### Fermi velocities for a set of crystals that contain copper

This table gives calculated values of the Fermi velocities for 13 crystals that contain copper. The calculations used LDA (VWN) as implemented in FLEUR. All structures used here had previously been relaxed with PBEsol. Mean atomic masses are given for reference. They follow from the chemical formulas and are not results of the calculations.

```
crystal,structure,mean Fermi velocity (×10⁵ m/s),mean atomic mass (u)
LiAlCu2,Heusler,11.1,40.3
MgCu2,P6/mmm,10.3,50.5
TiCu,WC type,2.9,55.7
NiCu,WC type,3.5,61.1
AlCoCuRu,P4mm,2.4,62.6
TiCu2Mo,P4mm,2.2,67.7
ScInCu2,Heusler,6.0,71.7
CuMo,P4/nmm,4.2,79.7
CuAgRu,P3m1,3.8,90.8
CdCuSb,half-Heusler,8.8,99.2
TiCuAgW,P4mm,2.7,100.8
CuAgAuSn,F-43m,10.8,121.8
CuW,P4/nmm,4.2,123.7
```

In this table, the mean atomic mass and the Fermi velocity show no clear relation to each other.